## Point defects in crystals that contain magnesium: density of states near the Fermi level and distance to the site's neighbours

Here you will find 10 point defects in crystals that contain magnesium with their density of states near the Fermi level and distance to the site's neighbours, each value calculated using PBEsol as implemented in VASP 6.6.1.

```
crystal  crystal structure                      defect  DOS within 0.4 eV of the Fermi level (states/eV per atom)  mean distance to neighbours (Å)
Mg5Pb                P-62m  In-doped, cell of 36 atoms                                                      0.419                           3.2193
LiMg7                P-6m2  Ag-doped, cell of 32 atoms                                                      0.389                           3.0930
Mg2In                P-62m                    5.56% Au                                                      0.376                           3.0899
MgCuSi               P-62m                    16.7% Mn                                                      0.358                           2.8680
Mg2Au3               P-3m1                    16.7% Pb                                                      0.332                           3.0883
MgSi2B2               Pnnm                     12.5% N                                                      0.299                           1.5533
MgZn2             P6_3/mmc  Pb-doped, cell of 36 atoms                                                      0.274                           3.1149
MgHfB4                Pmmm                      25% Ti                                                      0.232                           2.4523
MgCuSb        half-Heusler  Hg-doped, cell of 24 atoms                                                      0.172                           2.8378
Mg2AsH              P4/mmm   C-doped, cell of 32 atoms                                                      0.120                           2.5139
```

- The largest distance to the site's neighbours in the table belongs to In-doped Mg5Pb, at 3.2193 Å. At the other end, MgSi2B2 with 12.5% N has the smallest distance to the site's neighbours, at 1.5533 Å.
- As a rough rule in this set, the higher the density of states near the Fermi level, the larger the distance to the site's neighbours, with some pairs breaking the pattern.
- MgCuSi with 16.7% Mn runs against this trend. Its density of states near the Fermi level is higher than that of Pb-doped MgZn2 (0.358 states/eV per atom against 0.274 states/eV per atom), yet its distance to the site's neighbours is smaller (2.8680 Å against 3.1149 Å).
- A further case is MgSi2B2 with 12.5% N compared with Hg-doped MgCuSb: MgSi2B2 with 12.5% N has a higher density of states near the Fermi level, 0.299 states/eV per atom against 0.172 states/eV per atom, but a distance to the site's neighbours that is smaller, 1.5533 Å against 2.8378 Å.